## Table of longitudinal speed of sound, mean nearest-neighbour distance and Debye temperature for crystals that contain lead

For 13 crystals that contain lead, the longitudinal speed of sound, mean nearest-neighbour distance and Debye temperature were calculated with PET-MAD-S 1.6, using UPET. The results are given in the table below.

| crystal | longitudinal speed of sound (km/s) | mean nearest-neighbour distance (Å) | elastic Debye temperature (K) |
|---|---|---|---|
| Ge4SnPb3 (Amm2) | 3.247 | 2.71 | 176.32 |
| SnPbF4 (P4/mmm) | 4.012 | 2.53 | 240.83 |
| Zr10ZnCdPb6 (P-31m) | 4.152 | 2.92 | 282.63 |
| Ag4PbP10 (R3m) | 4.330 | 2.30 | 270.79 |
| SiGe4SnPb2 (Amm2) | 3.673 | 2.56 | 215.33 |
| GePb3C2 (P2_1) | 3.526 | 2.39 | 229.33 |
| SrTl2PbI6 (C2/m) | 2.084 | 3.30 | 102.41 |
| Zn3CdHgPbSe6 (Cm) | 3.245 | 2.53 | 187.84 |
| CdPbP2 (I-42d) | 3.840 | 2.58 | 218.04 |
| MoGePbO6 (P312) | 4.939 | 1.97 | 350.01 |
| CsPbICl2 (Pmmm) | 2.353 | 3.14 | 103.75 |
| Li2InPb (I4/mmm) | 2.857 | 2.97 | 180.07 |
| Cs2CdPbF6 (R-3m) | 3.697 | 2.47 | 234.69 |

Crystals with a higher Debye temperature tend to have a smaller mean nearest-neighbour distance. An exception is found in Zr10ZnCdPb6 and Zn3CdHgPbSe6: although the Debye temperature of Zr10ZnCdPb6 is higher (282.63 K against 187.84 K), its mean nearest-neighbour distance is larger than that of Zn3CdHgPbSe6 (2.92 Å against 2.53 Å).